# Results for crystals that contain ruthenium: maximum atomic spin moments

We calculated the maximum atomic spin moments of 10 crystals that contain ruthenium with PBE+rVV10L. The runs were done in VASP 6.6.1. The table below collects the results. Before computing these properties, we relaxed each structure with PBE. The mean atomic mass column requires no calculation. The formula alone determines it.

\begin{tabular}{lrr}
\hline
crystal & max. spin moment of an atom (μB) & mean atomic mass (u) \\
\hline
MnRuAs (P-62m) & 3.591 & 77 \\
Mn3FeRu2As3 (Amm2) & 3.412 & 72 \\
Mn3Fe2RuAs3 (Amm2) & 3.234 & 67 \\
LiLa2RuO6 (P2\_1/c) & 1.916 & 48 \\
Sr2HfRuO6 (C2/m) & 1.399 & 55 \\
VRuO3 (R3c) & 0.933 & 40 \\
Sr2NbRuO6 (P4/mmm) & 0.888 & 47 \\
GaNi2Ru (Heusler) & 0.743 & 72 \\
La2AlRuO6 (P4/mmm) & 0.591 & 50 \\
LaRu3Sn2 (P6/mmm) & 0.346 & 113 \\
\hline
\end{tabular}

The maximum atomic spin moment and the mean atomic mass show no clear relation in this table. Among these crystals, the maximum atomic spin moment is largest for MnRuAs (3.591 μB). It is smallest for LaRu3Sn2 (0.346 μB).